Crystals of four elements: formation energy and band gap on the k-point mesh

This table contains calculated values of the formation energy and band gap on the k-point mesh for 10 crystals of four elements. The calculations were made with PBE+U in VASP 6.6.1. Zero stands for any gap under 0.1 eV.

```
crystal       structure  formation energy (eV/atom)  gap on the k-point mesh (eV)
CsRb2EuBi4         Cmcm                       -0.31                          0.00
Li5Cr2Ni5O12         C2                       -1.77                          0.00
Sr2Eu2Zn3Si5      P-6m2                       -0.42                          0.00
Ca2TiCrO6        I4/mmm                       -3.04                          0.32
V2In3Co3O14          Cm                       -1.69                          0.48
V2Cr2O5F7            C2                       -2.59                          0.94
Cr2InSbO6            R3                       -2.01                          1.23
CaNb2Cr2O9         Aea2                       -2.77                          1.35
Cs3ZnFe2F9     P6_3/mmc                       -2.76                          3.20
GdSO4F             Pnma                       -2.97                          5.78
```

A tendency is seen for the formation energy to be lower in crystals whose band gap on the k-point mesh is larger. Cr2InSbO6 does not follow this tendency. Compared with Ca2TiCrO6, it has the larger band gap on the k-point mesh (1.23 eV against 0.32 eV), but the higher formation energy (-2.01 eV/atom against -3.04 eV/atom). The 3 crystals that contain fluorine have a mean band gap on the k-point mesh of 3.31 eV, the others one of 0.48 eV.

Some of these crystals are hypothetical, and calculations of this kind do not show whether all of them can be made.